Crystals of space group Cm that contain phosphorus: calculated density and volume per atom

We calculated the density and volume per atom of 10 crystals of space group Cm that contain phosphorus with PBE in VASP. The results are collected in the table. Mean atomic masses are obtained from the chemical formula, not from the calculations.

```
crystal   mean atomic mass (u)  density (g/cm³)  volume per atom (Å³)
AlB3P4                      23            2.749                  13.8
In3P2                       81            5.201                  26.0
InP                         73            4.575                  26.5
Ga5As2P3                    59            4.464                  22.0
GaIn3P4                     67            4.473                  25.0
Ga2PN                       46            4.833                  15.8
AlGa2P3                     43            3.434                  20.9
Ga4AsP3                     56            4.303                  21.6
SiP5                        30            3.019                  16.8
Ga3InP4                     56            4.191                  22.2
```

As a tendency, the mean atomic mass is higher for the crystals with a larger volume per atom. InP does not follow this tendency: its volume per atom is larger than that of In3P2 (26.5 Å³ compared with 26.0 Å³), yet its mean atomic mass is lower (73 u compared with 81 u). InP shows the largest volume per atom in the table, 26.5 Å³, while AlB3P4 shows the smallest, 13.8 Å³. Crystals that contain indium, 4 in this table, reach a mean volume per atom of 24.9 Å³. The remaining crystals have a mean of 18.5 Å³.